The layer spacing, energy above the bulk, ionisation energy and electron affinity of 16 sheets that contain zirconium were calculated with PBE+D3(BJ), using the unnamed code, and are collected in the table.

\begin{tabular}{lrrrrr}
\hline
crystal & form & layer spacing (Å) & energy above the bulk (J/m²) & ionisation energy (eV) & electron affinity (eV) \\
\hline
Zr2TiSnN4Cl4 & 2 layers & 8.046 & 0.25 & 6.6 & 5.3 \\
ZrGeTe4 & 2 layers & 7.858 & 0.56 & 4.6 & 4.2 \\
ZrHf2Te2S4 & 2 layers & 6.316 & 0.40 & 5.4 & 5.1 \\
ZrHf2Se6 & 2 layers & 6.091 & 0.45 & 5.5 & 5.1 \\
Zr2HfSe6 & 3 layers & 6.062 & 0.47 & 5.5 & 5.2 \\
Zr3HfSe8 & 3 layers & 6.049 & 0.47 & 5.5 & 5.2 \\
ZrTiSnSe6 & 2 layers & 6.024 & 0.44 & 5.5 & 5.5 \\
ZrHf2Se4S2 & 2 layers & 6.012 & 0.44 & 5.6 & 5.2 \\
ZrSeS & 2 layers & 5.950 & 0.44 & 5.7 & 5.3 \\
ZrHfSn2S8 & 2 layers & 5.830 & 0.37 & 6.6 & 5.3 \\
ZrSnS4 & 2 layers & 5.790 & 0.37 & 6.6 & 6.3 \\
ZrHf2S6 & 2 layers & 5.774 & 0.42 & 6.3 & 5.3 \\
ZrHfS4 & 2 layers & 5.765 & 0.42 & 6.3 & 5.3 \\
Zr3Hf2S10 & 2 layers & 5.760 & 0.43 & 6.4 & 5.3 \\
Zr3HfS8 & 2 layers & 5.749 & 0.45 & 6.4 & 5.4 \\
ZrHf2TiS8 & 3 layers & 5.712 & 0.46 & 6.2 & 5.6 \\
\hline
\end{tabular}

The highest energy above the bulk belongs to ZrGeTe4 (0.56 J/m²) and the lowest to Zr2TiSnN4Cl4 (0.25 J/m²). On the whole, the energy above the bulk is lower where the ionisation energy is higher. The tendency does not hold for Zr3HfS8 and ZrHf2Te2S4. Although Zr3HfS8 has the higher ionisation energy of the two (6.4 eV, 5.4 eV), its energy above the bulk of 0.45 J/m² is higher than the 0.40 J/m² of ZrHf2Te2S4. Crystals that contain tin (4 of them) have an average energy above the bulk of 0.36 J/m², and the others one of 0.45 J/m².